## Computed elastic constant C11 and mean nearest-neighbour distance of crystals of two elements

We report the elastic constant C11 and mean nearest-neighbour distance of 7 crystals of two elements. All values were computed with rev-vdW-DF2 in CP2K 2026.2.

\begin{tabular}{lrrr}
\hline
crystal & structure & C11 (GPa) & mean nearest-neighbour distance (Å) \\
\hline
InTe & P6\_3/mmc & 50.05 & 2.8526 \\
GeSn & zinc blende & 68.50 & 2.7008 \\
BaAl2 & cubic Laves & 82.05 & 3.1949 \\
AlAs & wurtzite & 125.02 & 2.4772 \\
NbP & I4\_1md & 330.92 & 2.5402 \\
BP & zinc blende & 340.20 & 1.9633 \\
RuS2 & Pa-3 & 418.59 & 2.2735 \\
\hline
\end{tabular}

The mean nearest-neighbour distance reaches its maximum of 3.1949 Å for BaAl2. Its minimum, 1.9633 Å, belongs to BP. A higher elastic constant C11 usually goes with a smaller mean nearest-neighbour distance in this set. An exception appears for BaAl2 and InTe. Their elastic constants C11 are 82.05 GPa and 50.05 GPa, so the elastic constant C11 of BaAl2 is higher. Their mean nearest-neighbour distances are 3.1949 Å and 2.8526 Å, so the mean nearest-neighbour distance of BaAl2 is larger.